## Work function and density of states near the Fermi level for a set of films that contain silver

This table lists 14 films that contain silver with their work function and density of states near the Fermi level. All values were calculated with LDA in CP2K 2026.2. For the crystal structures, a prior relaxation with r2SCAN was used.

```
crystal          crystal structure   film  work function (eV)  DOS within 0.2 eV of the Fermi level (states/eV per atom)
ZrAg(110)                   P4/nmm  4.9 Å                 4.4                                                       1.13
Ti2Ag2SiGe(100)             Pmn2_1  7.6 Å                 4.5                                                       0.94
Ni3Ag2Sn2(010)                  Cm  8.0 Å                 4.8                                                       0.66
Ag3O4(010)                  P2_1/c  9.2 Å                 6.5                                                       0.60
NiAg2Sn(100)                P4/nmm  4.2 Å                 4.6                                                       0.57
ScAgGe(10-10)                P-62m  7.9 Å                 4.0                                                       0.55
MgAg3(111)              Cu3Au type  7.1 Å                 4.6                                                       0.46
Cu2Ag(10-10)                 P-3m1  4.7 Å                 4.9                                                       0.39
Al3Cu3Ag(11-20)                R3m  6.9 Å                 4.4                                                       0.38
CaAg(001)                     Cmcm  4.6 Å                 3.4                                                       0.37
Al3CuAg(11-20)                P3m1  6.3 Å                 4.7                                                       0.28
AlCuAg(100)                   Imm2  7.6 Å                 4.4                                                       0.25
Al3Cu2Ag(110)                 P2/m  9.5 Å                 4.5                                                       0.25
CuAgSn(001)                 I4/mmm  6.3 Å                 4.5                                                       0.22
```

Knowing the density of states near the Fermi level of a crystal here says little about its work function. Of the entries, 6 contain copper. Their mean density of states near the Fermi level is 0.29 states/eV per atom, while the remaining crystals average 0.66 states/eV per atom.